Calculated maximum shift of a host atom, outward shift of the neighbours and density of states near the Fermi level for molybdenum vacancies

The table lists the maximum shift of a host atom, outward shift of the neighbours and density of states near the Fermi level of 10 molybdenum vacancies, calculated with PBEsol in the unnamed plane-wave code.

| crystal | crystal structure | defect | max. shift of a host atom (Å) | mean outward shift of neighbours (Å) | DOS within 0.4 eV of the Fermi level (states/eV per atom) |
|---|---|---|---|---|---|
| TiCo3Rh3Mo | P4mm | Mo vacancy, cell of 31 atoms | 0.1 | −0.04 | 1.105 |
| V3Mo5 | Im-3m | Mo vacancy (next to 2 Mo and 6 V), cell of 31 atoms | 0.1 | −0.03 | 0.790 |
| Mo | bcc | Mo vacancy, cell of 31 atoms | 0.0 | −0.01 | 0.677 |
| NiMoP | P-62m | Mo vacancy, cell of 26 atoms | 0.1 | −0.02 | 0.602 |
| WMo | Cmme | Mo vacancy, −1.6% biaxial strain in the (001) plane, cell of 35 atoms | 0.0 | −0.01 | 0.551 |
| WMoN2 | Pmm2 | Mo vacancy (site 1 of 2), cell of 31 atoms | 0.1 | 0.06 | 0.454 |
| MoN | P6_3mc | Mo vacancy (site 2 of 2), cell of 31 atoms | 0.1 | 0.00 | 0.434 |
| TaV2MoC4 | C2/m | Mo vacancy, cell of 31 atoms | 0.1 | −0.01 | 0.433 |
| MoSiC2 | P3m1 | Mo vacancy (site 2 of 2), cell of 31 atoms | 0.1 | 0.01 | 0.417 |
| NbMoN2 | P-6m2 | Mo vacancy, cell of 35 atoms | 0.1 | 0.07 | 0.222 |

The outward shift of the neighbours ranges from −0.04 Å for the Mo vacancy in TiCo3Rh3Mo to 0.07 Å for the Mo vacancy in NbMoN2. Ranked by density of states near the Fermi level, the crystals largely fall in the reverse order in outward shift of the neighbours, but the match is not exact. One exception is the Mo vacancy in WMoN2 compared with the Mo vacancy in TaV2MoC4. Its density of states near the Fermi level of 0.454 states/eV per atom exceeds the 0.433 states/eV per atom of the Mo vacancy in TaV2MoC4, while its outward shift of the neighbours of 0.06 Å is larger than the −0.01 Å of the Mo vacancy in TaV2MoC4. Crystals that contain nitrogen, 3 in total, average 0.04 Å in outward shift of the neighbours, compared with −0.02 Å for the remaining ones.